The table lists Young's modulus, elastic constant C13, elastic constant C11 and bulk modulus for 8 crystals that contain cadmium. We compute every value with LDA, running SIESTA.

<table>
<tr><th>crystal</th><th>structure</th><th>Young's modulus (GPa)</th><th>C13 (GPa)</th><th>C11 (GPa)</th><th>bulk modulus (GPa)</th></tr>
<tr><td>Cd2HgSeS2</td><td>P3m1</td><td>39.4</td><td>50.5</td><td>90</td><td>65.5</td></tr>
<tr><td>MgCd2Se3</td><td>P3m1</td><td>40.6</td><td>44.4</td><td>85</td><td>59.4</td></tr>
<tr><td>Cd3TeS2</td><td>P3m1</td><td>40.9</td><td>49.2</td><td>89</td><td>65.0</td></tr>
<tr><td>MgCdSe2</td><td>I-42d</td><td>42.6</td><td>52.2</td><td>68</td><td>57.5</td></tr>
<tr><td>CdHgS2</td><td>P3m1</td><td>45.5</td><td>61.2</td><td>104</td><td>78.6</td></tr>
<tr><td>MgCdS2</td><td>I-42d</td><td>51.5</td><td>61.4</td><td>81</td><td>68.3</td></tr>
<tr><td>MgCd2F6</td><td>P-3m1</td><td>93.6</td><td>108.8</td><td>160</td><td>125.5</td></tr>
<tr><td>Mg2ZnCdO4</td><td>P4/mmm</td><td>235.7</td><td>114.8</td><td>302</td><td>178.2</td></tr>
</table>

The table shows a clear tendency. Crystals whose Young's modulus is higher mostly have an elastic constant C13 that is higher too. MgCd2Se3 breaks this: its Young's modulus is 40.6 GPa against 39.4 GPa for Cd2HgSeS2, so it has the higher Young's modulus, yet its elastic constant C13 of 44.4 GPa is lower than the 50.5 GPa of Cd2HgSeS2. The 4 crystals that contain sulfur have a mean Young's modulus of 44.3 GPa, and the others have one of 103.1 GPa. If we scan the Young's modulus column, Mg2ZnCdO4 comes out on top and Cd2HgSeS2 ends up at the bottom.